The following table contains calculated band gaps for 16 crystals that contain oxygen. The calculations were done with PBE in ABINIT 10.8.3. The crystal structures had been relaxed with r2SCAN before these calculations. The mean atomic mass in the table is not a result of the calculations but follows directly from the chemical formula.

| crystal | structure | mean atomic mass (u) | band gap (eV) |
|---|---|---|---|
| Ti2AlBiO6 | P4/mmm | 42.77 | 0.0 |
| Ba2TiTaO6 | P4/mmm | 59.95 | 0.0 |
| TaRhO4 | I4_1md | 57.98 | 0.9 |
| BaCaZrHfO6 | Pm | 54.31 | 3.6 |
| CO2 | rutile | 14.67 | 0.7 |
| Ba4Hf2TiSnO12 | I4/mmm | 63.24 | 3.0 |
| CaHf2PbO6 | Amm2 | 70.03 | 3.3 |
| NbRhO4 | I4_1md | 43.30 | 0.9 |
| SnO2 | I-42d | 50.24 | 2.4 |
| SrCaHfPbO6 | F-43m | 60.94 | 2.7 |
| CO2 | I-42d | 14.67 | 7.8 |
| CO2 | P6_222 | 14.67 | 6.3 |
| BaCaHf2O6 | Amm2 | 63.04 | 3.9 |
| Lu2TaNbO8 | P2 | 62.65 | 3.6 |
| Y2TaNbO8 | Immm | 48.30 | 2.4 |
| SrZrAl2O6 | P4/mmm | 32.88 | 1.8 |

Of the crystals in the table, 3 contain carbon. Their mean band gap is 4.9 eV, while that of the others is 2.2 eV. Within this set, the mean atomic mass and the band gap vary without any evident connection. I note that PBE usually gives band gaps smaller than those measured.